## Films that contain gallium: band gap, ionisation energy and electron affinity

For 12 films that contain gallium, the band gap, ionisation energy and electron affinity were obtained from LDA calculations carried out with CP2K, and the results are collected in the following table. All calculations start from geometries that had been relaxed with PBEsol.

| crystal | crystal structure | film | band gap (eV) | ionisation energy (eV) | electron affinity (eV) |
|---|---|---|---|---|---|
| Ga3AlN4(010) | Cm | 4.7 Å | 1.4 | 5.850 | 4.4 |
| GaInO3(0001) | R-3 | 14.1 Å | 1.6 | 6.646 | 5.0 |
| GaAs(10-10) | wurtzite | 6.9 Å | 1.0 | 5.027 | 4.0 |
| GaInSb2(11-20) | P3m1 | 6.7 Å | 0.5 | 5.043 | 4.6 |
| GaIn2As2P(11-20) | P3m1 | 8.3 Å | 1.0 | 5.131 | 4.1 |
| Ga5As2P3(11-20) | R3m | 7.8 Å | 1.0 | 5.271 | 4.3 |
| Al2GaAs3(100) | I-4m2 | 8.0 Å | 1.1 | 5.294 | 4.2 |
| ScGaO3(100) | C2/m | 18.8 Å | 3.4 | 6.841 | 3.4 |
| GaInAsN(11-20) | P3m1 | 7.5 Å | 0.5 | 5.229 | 4.7 |
| AlGa3As3P(11-20) | R3m | 6.0 Å | 0.2 | 5.258 | 5.0 |
| Ga4InAs5(11-20) | R3m | 4.1 Å | 1.5 | 5.267 | 3.8 |
| AlGa2As3(11-20) | P3m1 | 6.0 Å | 0.2 | 5.181 | 5.0 |

The ionisation energy is highest for ScGaO3(100), with 6.841 eV, and lowest for GaAs(10-10), with 5.027 eV. A higher ionisation energy is usually accompanied by a larger band gap in this table. An exception is AlGa3As3P(11-20) compared with GaAs(10-10). Its ionisation energy is higher: 5.258 eV versus 5.027 eV. Its band gap is smaller: 0.2 eV versus 1.0 eV. Averaged over the 8 crystals that contain arsenic, the ionisation energy is 5.207 eV. For the remaining crystals the average is 6.095 eV.